The following entries cover 18 crystals that contain gallium. Their mean nearest-neighbour distance and minimum direct gap are calculated values, obtained with r2SCAN+D3(BJ)-ATM in the unnamed code.

| crystal | structure | mean nearest-neighbour distance (Å) | minimum direct gap (eV) |
|---|---|---|---|
| ScGaO3 | R3c | 1.9538 | 4.805 |
| Ga2O3 | Pbcn | 1.9324 | 3.469 |
| GaTeCl | Pnnm | 2.3340 | 2.721 |
| AlGaCu2O4 | P-3m1 | 1.8740 | 2.686 |
| SrAlGaSe4 | P4/nbm | 2.5215 | 2.619 |
| GaS | R-3m | 2.3301 | 2.109 |
| Ga2AsP | Pmn2_1 | 2.3725 | 1.671 |
| Al2GaAs3 | P3m1 | 2.4470 | 1.669 |
| Ga3As2P | Imm2 | 2.3845 | 1.470 |
| GaInSe2 | P-6m2 | 2.5403 | 1.037 |
| Al2GaSb3 | P3m1 | 2.6543 | 0.932 |
| Ga2TeSe | R3m | 2.4975 | 0.923 |
| GaInTe3 | Cmc2_1 | 2.6765 | 0.912 |
| Ga2InAs3 | Imm2 | 2.4713 | 0.595 |
| Ga3Sb2P | Imm2 | 2.4546 | 0.575 |
| Ga3SbAs2 | I-4m2 | 2.4929 | 0.530 |
| Ga4SbAs2P | Amm2 | 2.4256 | 0.233 |
| GaInSb2 | Pmn2_1 | 2.6844 | 0.173 |

A larger minimum direct gap generally goes with a smaller mean nearest-neighbour distance in this table, with some exceptions. One exception is GaInSe2: its minimum direct gap of 1.037 eV is larger than the 0.233 eV of Ga4SbAs2P, but its mean nearest-neighbour distance, 2.5403 Å, is larger than that of Ga4SbAs2P, 2.4256 Å.